The table covers 6 crystals with the fluorite structure that contain silicon. Each row gives lattice parameter a and density of states near the Fermi level as calculated with LDA, using VASP.

| crystal | a (Å) | DOS within 0.2 eV of the Fermi level (states/eV per atom) |
|---|---|---|
| ThSi2 | 6.696 | 0.75 |
| HfSi2 | 6.147 | 0.76 |
| WSi2 | 5.816 | 0.71 |
| RuSi2 | 5.608 | 0.73 |
| NiSi2 | 5.361 | 0.29 |
| CoSi2 | 5.286 | 0.33 |

As a rule, though not a strict one, a crystal with a higher density of states near the Fermi level also has a larger lattice parameter a. HfSi2 and ThSi2 go against this: HfSi2 has the higher density of states near the Fermi level (0.76 states/eV per atom against 0.75 states/eV per atom), yet its lattice parameter a is smaller, 6.147 Å against 6.696 Å.